### Table of effective electron mass and band gap for crystals that contain oxygen

I calculated the effective electron mass and band gap of 14 crystals that contain oxygen with r2SCAN, using GPAW, and collect the results in the table below. The crystal structures were relaxed beforehand with PBEsol. The mean atomic mass column requires no calculation, as it is determined by the formula of each crystal.

| crystal | structure | mean atomic mass (u) | electron mass (mₑ) | band gap (eV) |
|---|---|---|---|---|
| AlInO3 | R3m | 38 | 0.3 | 2.9 |
| SiO2 | C222_1 | 20 | 0.6 | 6.3 |
| ScIn3Cu4O8 | P2/m | 48 | 0.5 | 0.9 |
| SrTiO3 | cubic perovskite | 37 | 0.6 | 2.3 |
| SnSiO4 | Cmmm | 35 | 0.3 | 3.0 |
| ScGa2InO6 | R3 | 40 | 0.3 | 3.5 |
| KCaZrNbO6 | F-43m | 36 | 0.5 | 2.9 |
| SnO2 | I4_1/amd | 50 | 0.2 | 2.3 |
| Ca3AsPO8 | R3m | 27 | 0.5 | 5.3 |
| HfWO5 | Pmc2_1 | 63 | 1.9 | 0.9 |
| LiAlO2 | P4_12_12 | 16 | 0.5 | 5.5 |
| LiTa2AuO6 | R3 | 66 | 1.1 | 2.0 |
| NaHf2BiO6 | P4/mmm | 68 | 0.4 | 2.5 |
| LiTaO3 | P4/mbm | 47 | 0.5 | 2.9 |

- As a rule, though not without exception, a crystal with a higher mean atomic mass has a smaller band gap here.
- This does not hold for NaHf2BiO6 and ScIn3Cu4O8. Although NaHf2BiO6 has the higher mean atomic mass (68 u against 48 u), its band gap (2.5 eV) is larger than that of ScIn3Cu4O8 (0.9 eV).
- A further exception is found for ScGa2InO6 and KCaZrNbO6: ScGa2InO6 has the higher mean atomic mass (40 u against 36 u), yet its band gap of 3.5 eV is larger than the 2.9 eV of KCaZrNbO6.